Below you will find 10 point defects in crystals that contain antimony. Their defect formation energy and maximum shift of a host atom were calculated with MACE-MPA-0, and MACE 0.3.16 was the program used.

```
crystal     crystal structure                                                     defect  defect formation energy (eV)  max. shift of a host atom (Å)
AlGaIn2Sb4                 Pm                          Sb interstitial, cell of 33 atoms                           2.0                           1.99
ScGeSbTe4                   –                 Te-on-Sb antisite, sheet, cell of 28 atoms                          −0.7                           1.58
GaAlSb2                  P3m1       Sb vacancy (next to 1 Al and 3 Ga), cell of 35 atoms                           2.7                           0.66
Mg3Sb2                  P-3m1                               Sb vacancy, cell of 44 atoms                           2.1                           0.43
Ga3InSb3As               Amm2                          Cu interstitial, cell of 33 atoms                           1.0                           0.25
Sr2GaSbO6                I4/m                  O vacancy (4-fold site), cell of 39 atoms                           3.5                           0.24
Na3SbO3                 I-43m                               Na vacancy, cell of 27 atoms                           2.3                           0.20
Ru2SbP                 Pmn2_1                                P vacancy, cell of 31 atoms                           3.1                           0.15
Ga2SbP                    R3m  P-on-Ga antisite (next to 1 P and 3 Sb), cell of 28 atoms                           1.2                           0.09
ScSb                rock salt                               Sc vacancy, cell of 31 atoms                           1.5                           0.05
```

Looking down the column, the O vacancy in Sr2GaSbO6 has the highest defect formation energy in the table (3.5 eV), while the Te-on-Sb antisite in ScGeSbTe4 has the lowest (−0.7 eV). In this set of crystals, the defect formation energy does not tell us much about the maximum shift of a host atom. The two show no clear connection. All defects here are neutral. Their energies refer to atoms exchanged with the pure elements.